# Calculated density and effective electron mass of crystals that contain sulfur

The table lists 12 crystals that contain sulfur. For each, it gives the density and effective electron mass. The values were calculated with r2SCAN in VASP.

\begin{tabular}{lrr}
\hline
crystal & density (g/cm³) & electron mass (mₑ) \\
\hline
Zn2Hg2SeS3 (R3m) & 6.2 & 0.080 \\
Cd4TeSe2S (P1) & 5.4 & 0.106 \\
MgZn3Se3S (Pm) & 4.5 & 0.160 \\
ZnHg2PbS4 (R3m) & 6.3 & 0.162 \\
Zn2SeS (P3m1) & 4.8 & 0.163 \\
Zn4TeSeS2 (Pm) & 4.9 & 0.167 \\
Mg5ZnTeSe3S2 (Pm) & 3.3 & 0.225 \\
Mg4TeSe2S (Cm) & 3.2 & 0.225 \\
K6ZnS4 (P6\_3mc) & 2.2 & 0.402 \\
SrCa2S3 (P-3m1) & 3.0 & 0.420 \\
Li2MgSnS4 (Pc) & 2.7 & 0.492 \\
Ca3SiS (P3m1) & 2.1 & 0.530 \\
\hline
\end{tabular}

We saw a tendency in the table. Where the density was higher, the effective electron mass was mostly smaller. An exception appeared with ZnHg2PbS4. Its density of 6.3 g/cm³ exceeded the 5.4 g/cm³ of Cd4TeSe2S. Its effective electron mass of 0.162 mₑ was nonetheless larger than that of Cd4TeSe2S, which was 0.106 mₑ. Likewise, Zn4TeSeS2 did not follow the pattern when set against MgZn3Se3S. Its density was higher: 4.9 g/cm³ compared with 4.5 g/cm³. Its effective electron mass was nevertheless larger: 0.167 mₑ compared with 0.160 mₑ. Ca3SiS had the largest effective electron mass in the table, 0.530 mₑ. Zn2Hg2SeS3 had the smallest, 0.080 mₑ.